The minimum direct gap, mean nearest-neighbour distance and density given here for 12 crystals that contain lead were obtained by calculation, with RPBE as the method and SIESTA as the code. While the other values are calculated, the mean atomic mass is simply obtained from the chemical formula.

<table>
<tr><th>crystal</th><th>structure</th><th>mean atomic mass (u)</th><th>minimum direct gap (eV)</th><th>mean nearest-neighbour distance (Å)</th><th>density (g/cm³)</th></tr>
<tr><td>Mg2PbSe3</td><td>P-3m1</td><td>82.12</td><td>1.39</td><td>2.878</td><td>5.43</td></tr>
<tr><td>PbSe</td><td>zinc blende</td><td>143.09</td><td>1.35</td><td>3.029</td><td>5.55</td></tr>
<tr><td>CaTi2PbO6</td><td>P4/mmm</td><td>43.90</td><td>1.97</td><td>2.129</td><td>5.87</td></tr>
<tr><td>PbAs2O6</td><td>P-31m</td><td>50.34</td><td>2.45</td><td>1.988</td><td>6.03</td></tr>
<tr><td>Sn4PbTe5</td><td>I4/mmm</td><td>132.00</td><td>0.37</td><td>3.247</td><td>6.25</td></tr>
<tr><td>BaPbSO</td><td>R3m</td><td>98.15</td><td>2.01</td><td>2.801</td><td>6.26</td></tr>
<tr><td>BaTi2PbO6</td><td>P4/mmm</td><td>53.63</td><td>1.87</td><td>2.175</td><td>6.79</td></tr>
<tr><td>SnPb4Se5</td><td>I4/mmm</td><td>134.24</td><td>0.43</td><td>3.131</td><td>7.09</td></tr>
<tr><td>ZrTiPb2O6</td><td>P4mm</td><td>64.95</td><td>2.83</td><td>2.051</td><td>7.18</td></tr>
<tr><td>CdPb2Te3</td><td>P-3m1</td><td>151.60</td><td>0.96</td><td>3.226</td><td>7.26</td></tr>
<tr><td>PbZrO3</td><td>cubic perovskite</td><td>69.28</td><td>2.49</td><td>2.281</td><td>7.69</td></tr>
<tr><td>HfPbO3</td><td>cubic perovskite</td><td>86.74</td><td>2.52</td><td>2.267</td><td>9.81</td></tr>
</table>

Of the crystals in the table, ZrTiPb2O6 has the largest minimum direct gap, at 2.83 eV, and Sn4PbTe5 the smallest minimum direct gap, at 0.37 eV. In general, a larger mean nearest-neighbour distance goes along with a smaller minimum direct gap in these crystals, with some exceptions. Not every pair fits the tendency. The mean nearest-neighbour distance of PbZrO3 (2.281 Å) is larger than that of CaTi2PbO6 (2.129 Å), but the minimum direct gap of PbZrO3, 2.49 eV, is larger than the 1.97 eV found for CaTi2PbO6. The 7 crystals that contain oxygen have a mean minimum direct gap of 2.31 eV, while the remaining crystals average 0.90 eV.